**Crystals of space group R32 that contain oxygen: lattice parameter a, band gap and density**

The table below lists the lattice parameter a, band gap and density of 7 crystals of space group R32 that contain oxygen, calculated with TPSS in VASP 6.6.1. Unlike the other columns, the mean atomic mass comes from the formula alone and not from the calculations.

| crystal | a (Å) | band gap (eV) | mean atomic mass (u) | density (g/cm³) |
|---|---|---|---|---|
| SrHf3O6 | 5.92 | 0.15 | 71.91 | 9.2 |
| ZrIn2PbO6 | 5.82 | 1.90 | 62.41 | 7.6 |
| Sc2ZrPbO6 | 5.68 | 2.39 | 48.43 | 6.2 |
| ZrAl2PbO6 | 5.31 | 2.13 | 44.84 | 7.1 |
| ScInO3 | 5.46 | 2.88 | 41.55 | 5.5 |
| SrTi3O6 | 5.42 | 0.00 | 32.72 | 4.8 |
| ScGaO3 | 5.19 | 3.89 | 32.54 | 5.0 |

The largest lattice parameter a in the set belongs to SrHf3O6 (5.92 Å), and the smallest belongs to ScGaO3 (5.19 Å). On the whole, the mean atomic mass follows the lattice parameter a. Where the lattice parameter a is larger, the mean atomic mass is usually higher too. Among the crystals that break the pattern are ScInO3 and ZrAl2PbO6, where a larger lattice parameter a for ScInO3 (5.46 Å against 5.31 Å) goes with a lower mean atomic mass (41.55 u against 44.84 u).